# Calculated mean nearest-neighbour distance and formation energy of crystals of three elements

We report the mean nearest-neighbour distance and formation energy of 8 crystals of three elements, calculated at the PBE level with VASP.

```
crystal   structure  mean nearest-neighbour distance (Å)  formation energy (eV/atom)
CrWO6        P4/mmm                                1.851                       -1.64
MgCd3O4       P-43m                                2.088                       -1.40
Hf2VC3         C2/m                                2.192                       -0.74
Hf2HgN2        P4mm                                2.195                       -0.79
Cu2SeS3          Pm                                2.218                       -0.09
CoNiSi2      P4/mmm                                2.418                       -0.35
ZrNiSi2      Pmn2_1                                2.466                       -0.64
Mg3ScAg4      Im-3m                                2.920                       -0.21
```

Crystals with a larger mean nearest-neighbour distance tend to have a higher formation energy as well. Compared with Cu2SeS3, ZrNiSi2 has a larger mean nearest-neighbour distance (2.466 Å versus 2.218 Å) and yet a lower formation energy (-0.64 eV/atom versus -0.09 eV/atom).

For Hf2HgN2 and Cu2SeS3, the mean nearest-neighbour distances almost coincide at 2.195 Å and 2.218 Å, while the formation energies are -0.79 eV/atom and -0.09 eV/atom. We find the smallest mean nearest-neighbour distance for CrWO6, 1.851 Å, and the largest for Mg3ScAg4, 2.920 Å.